# Computed elastic constant C12, volume per atom and elastic constant C13 for a set of crystals of space group P-3m1

Listed below are the elastic constant C12, volume per atom and elastic constant C13 of 10 crystals of space group P-3m1, each of them calculated at the PBE level with the unnamed plane-wave code.

```
crystal	C12 (GPa)	volume per atom (Å³)	C13 (GPa)
AlInCu2O4	81.3	12.191	97.28
Ti3Al2W3C4	119.4	12.390	119.68
Cs4PtIrF12	14.7	20.364	8.70
PdPtSn2	105.7	20.825	80.84
AuPtSn2	79.9	22.217	75.03
Ge3TeS2	26.4	22.310	36.05
BaCaSi4	46.3	23.386	28.90
BaSrSi4	39.3	24.524	27.02
SnPb2S3	27.7	26.420	39.45
CdPb2Te2Se	32.7	31.273	33.24
```

Looking across the table, the elastic constant C13 is mostly higher where the elastic constant C12 is higher, even if this does not hold for every pair of crystals. The comparison between BaCaSi4 and SnPb2S3 does not fit this picture. The elastic constant C12 of BaCaSi4 is 46.3 GPa, higher than the 27.7 GPa of SnPb2S3, but the elastic constant C13 of BaCaSi4 is lower, at 28.90 GPa compared with 39.45 GPa. Within this set, Ti3Al2W3C4 has the highest elastic constant C12, at 119.4 GPa, whereas Cs4PtIrF12 has the lowest elastic constant C12, at 14.7 GPa.

The densities obtained here are likely to be slightly too low, since PBE usually gives volumes slightly larger than measured.